The table lists 9 crystals that contain phosphorus with their effective electron mass and band gap. All values were calculated with PBE in ABINIT 10.8.3. Before these calculations, all structures had been relaxed with PBEsol.

```
crystal	structure	electron mass (mₑ)	band gap (eV)
BP	wurtzite	0.35	0.999
GaP	zinc blende	0.31	1.583
GaPO4	I-4	0.56	4.881
Ca3PH3	Pm-3m	0.69	2.331
Al2AsP	R3m	0.32	1.376
BPO4	I-4	0.59	7.468
AlGa2P3	P3m1	0.37	1.585
Ca3PCl3	Pm-3m	0.44	1.726
B4PN3	Cm	0.44	1.286
```

Of all crystals here, Ca3PH3 has the largest effective electron mass. Its value is 0.69 mₑ. The smallest effective electron mass belongs to GaP, with 0.31 mₑ. The effective electron mass and the band gap tend to rise together. A larger effective electron mass usually comes with a larger band gap. GaP and BP are a counterexample. With 0.35 mₑ against 0.31 mₑ, BP has the larger effective electron mass. But its band gap is smaller: 0.999 eV, against 1.583 eV for GaP.